## Crystals of space group I-4m2: minimum direct gaps

This table contains 13 crystals of space group I-4m2 with their minimum direct gaps, calculated with HSE06 in VASP. Before the property calculations, each structure was relaxed with r2SCAN. The mean atomic mass is not a calculated result. It follows from the chemical formula.

```
crystal     mean atomic mass (u)  minimum direct gap (eV)
Hf2TiSiO8                     47                    5.431
Sc3Ge2N3O4                    32                    3.345
Mg2Zn2CdS5                    45                    3.249
MgZn2SeS2                     50                    3.167
Al3As2P                       44                    2.538
MgZn4Te5                      92                    2.335
Zn5TeS4                       58                    2.257
Zn3TeS2                       65                    2.191
ZnCd4Se5                      91                    1.616
Mg3Hg2Se5                     87                    1.435
Al2GaSb3                      81                    1.379
MgHg4S5                       99                    0.978
AlIn2Sb2As                    96                    0.719
```

Minimum direct gap and mean atomic mass tend to move in opposite directions across the table. MgZn4Te5 and Al2GaSb3 do not follow this tendency. The minimum direct gap of MgZn4Te5 is larger (2.335 eV vs. 1.379 eV), yet its mean atomic mass is higher than that of Al2GaSb3 (92 u vs. 81 u). Likewise, Hf2TiSiO8 (minimum direct gap 5.431 eV, mean atomic mass 47 u) and Al3As2P (minimum direct gap 2.538 eV, mean atomic mass 44 u) do not follow the tendency: Hf2TiSiO8 has the larger minimum direct gap, but its mean atomic mass is higher. The largest minimum direct gap in the table is that of Hf2TiSiO8 (5.431 eV), the smallest that of AlIn2Sb2As (0.719 eV).